# Computed defect formation energy, outward shift of the neighbours and density of states near the Fermi level for point defects in crystals that contain boron

For 12 point defects in crystals that contain boron, the defect formation energy, outward shift of the neighbours and density of states near the Fermi level given here were obtained from r2SCAN calculations carried out with the unnamed code.

<table>
<tr><th>crystal</th><th>crystal structure</th><th>defect</th><th>defect formation energy (eV)</th><th>mean outward shift of neighbours (Å)</th><th>DOS within 0.4 eV of the Fermi level (states/eV per atom)</th></tr>
<tr><td>AlB2AsP2</td><td>Cm</td><td>P vacancy (3-fold site), +3% biaxial strain in the (10-10) plane, cell of 23 atoms</td><td>2.846</td><td>0.86</td><td>0.1</td></tr>
<tr><td>W2B</td><td>I4/mcm</td><td>W vacancy, cell of 23 atoms</td><td>2.301</td><td>-0.04</td><td>0.5</td></tr>
<tr><td>TiNbB4</td><td>P6/mmm</td><td>Nb-on-Ti antisite, cell of 54 atoms</td><td>1.175</td><td>0.02</td><td>0.3</td></tr>
<tr><td>ThRu3B2</td><td>P6/mmm</td><td>Ru-on-B antisite, cell of 36 atoms</td><td>4.104</td><td>0.16</td><td>0.6</td></tr>
<tr><td>LaB5C</td><td>P4mm</td><td>C vacancy, cell of 55 atoms</td><td>0.362</td><td>0.00</td><td>0.2</td></tr>
<tr><td>ScNbB2</td><td>Pmn2_1</td><td>Nb vacancy, cell of 31 atoms</td><td>4.417</td><td>0.02</td><td>0.5</td></tr>
<tr><td>LaIr3B2</td><td>P6/mmm</td><td>La vacancy, cell of 35 atoms</td><td>3.027</td><td>-0.04</td><td>0.4</td></tr>
<tr><td>TaB</td><td>rock salt</td><td>Ta vacancy, cell of 31 atoms</td><td>7.089</td><td>-0.01</td><td>0.2</td></tr>
<tr><td>Re7B3</td><td>P6_3mc</td><td>Re vacancy (site 3 of 3), cell of 39 atoms</td><td>2.043</td><td>-0.23</td><td>0.5</td></tr>
<tr><td>RuB2</td><td>Pmmn</td><td>B-on-Ru antisite, cell of 24 atoms</td><td>4.899</td><td>-0.07</td><td>0.2</td></tr>
<tr><td>WB4</td><td>Immm</td><td>B vacancy, cell of 39 atoms</td><td>2.163</td><td>0.08</td><td>0.2</td></tr>
<tr><td>LaRh3B2</td><td>P6/mmm</td><td>Rh-on-B antisite, cell of 36 atoms</td><td>1.830</td><td>0.31</td><td>0.4</td></tr>
</table>

No consistent pattern links the outward shift of the neighbours to the density of states near the Fermi level among the crystals listed. Of all the crystals in the table, the P vacancy in AlB2AsP2 shows the largest outward shift of the neighbours (0.86 Å) and the Re vacancy in Re7B3 the smallest (-0.23 Å). Each defect is taken as neutral, and its energy is referred to the pure elements as the source and sink of atoms.